### Mean nearest-neighbour distance and formation energy, crystals that contain gallium

The table lists mean nearest-neighbour distance and formation energy for 11 crystals that contain gallium, calculated with PBE in Quantum ESPRESSO 7.5. Mean atomic mass is taken from the formula alone.

\begin{tabular}{lrrr}
\hline
crystal & mean atomic mass (u) & mean nearest-neighbour distance (Å) & formation energy (eV/atom) \\
\hline
GaBSbN3 (P3m1) & 40.7 & 1.81 & 0.223 \\
AlGa3InN5 (Imm2) & 42.1 & 1.98 & -0.499 \\
Sc2AlGaN4 (C2/m) & 30.3 & 2.14 & -1.198 \\
Sc2GaInN4 (I-4m2) & 41.3 & 2.18 & -0.803 \\
Ga2In2SbAs2P (C2) & 84.0 & 2.51 & -0.243 \\
Al2GaSbAs2 (P3m1) & 65.9 & 2.52 & -0.303 \\
GaIn5As6 (P3m1) & 91.1 & 2.63 & -0.237 \\
AlGa6Sb7 (R3) & 92.7 & 2.69 & -0.165 \\
Al2GaInSb4 (P-42m) & 90.7 & 2.72 & -0.148 \\
GaInSb2 (Ima2) & 107.0 & 2.74 & -0.123 \\
ScGa3 (Cu3Au type) & 63.5 & 2.91 & -0.497 \\
\hline
\end{tabular}

Of all entries, ScGa3 has the largest mean nearest-neighbour distance, 2.91 Å, and GaBSbN3 the smallest mean nearest-neighbour distance, 1.81 Å. A larger mean nearest-neighbour distance generally goes with a higher mean atomic mass here, though not in every case. ScGa3 and GaIn5As6 go against this: ScGa3 has the larger mean nearest-neighbour distance (2.91 Å against 2.63 Å) but the lower mean atomic mass (63.5 u against 91.1 u).